Crystals that contain nitrogen: formation energy, volume per atom and density

Using VASP 6.6.1 and the LDA method, we computed the formation energy, volume per atom and density for 9 crystals that contain nitrogen, and the table gathers them in one place. Unlike the other columns, the mean atomic mass requires no calculation of the crystal. The formula alone fixes it.

| crystal | structure | formation energy (eV/atom) | volume per atom (Å³) | density (g/cm³) | mean atomic mass (u) |
|---|---|---|---|---|---|
| ZrNbN2 | P4/mmm | -1.79 | 10.963 | 8.034 | 53.04 |
| HfTi3AlN3 | P-3m1 | -1.78 | 11.408 | 7.116 | 48.89 |
| GaIn2N3 | P3m1 | -0.33 | 13.753 | 6.870 | 56.90 |
| Ti2NbVCr2N6 | P3m1 | -1.37 | 8.934 | 6.623 | 35.63 |
| Sc2AlIn2N5 | R3m | -1.19 | 10.911 | 6.340 | 41.66 |
| Y6ScGaN8 | C2/m | -1.84 | 13.055 | 6.043 | 47.51 |
| Ga6AsP2N3 | P31m | -0.28 | 15.474 | 5.341 | 49.77 |
| YSc6GaN8 | Pm | -1.99 | 11.168 | 5.022 | 33.78 |
| Al3AsPN | P3m1 | -0.58 | 17.254 | 3.222 | 33.47 |

There is a general tendency in the table for a higher mean atomic mass to go along with a higher density. The tendency does not hold everywhere. Compared with Ti2NbVCr2N6, Ga6AsP2N3 has a higher mean atomic mass (49.77 u against 35.63 u) but a lower density (5.341 g/cm³ against 6.623 g/cm³).

Heavier atoms would normally point to a higher density, but Ga6AsP2N3 is less dense than Ti2NbVCr2N6 all the same. Its atoms simply take up more space, 15.474 Å³ each rather than 8.934 Å³. The highest density belongs to ZrNbN2 (8.034 g/cm³), while Al3AsPN has the lowest (3.222 g/cm³).